The following data cover 10 crystals that contain oxygen. For each crystal they give the volume per atom and density, calculated with r2SCAN+D3(BJ) in the unnamed code.

| crystal | structure | volume per atom (Å³) | density (g/cm³) |
|---|---|---|---|
| H8C16O3 | P2_12_12_1 | 9.88 | 1.545 |
| ScAgO2 | P4/mmm | 13.88 | 5.530 |
| MgZnCdO3 | Cm | 13.03 | 5.311 |
| LiNbO3 | R-3c | 10.51 | 4.670 |
| Cu2SO4 | Fddd | 12.19 | 4.343 |
| Ta2O5 | C2/c | 11.85 | 8.844 |
| IrO2 | Pa-3 | 9.62 | 12.895 |
| TiO2 | P6_222 | 19.55 | 2.261 |
| GaInCuO4 | R3m | 11.44 | 6.472 |
| Ta3VO10 | Pm | 13.29 | 6.725 |

Within this table, the volume per atom and the density show no evident correlation. The density of a crystal follows from two quantities. These are the mean atomic mass and the volume per atom. Their ratio, in u per Å³, times 1.6605 gives the density in g/cm³. At 12.895 g/cm³, the density of IrO2 is the highest in the set. At 1.545 g/cm³, that of H8C16O3 is the lowest.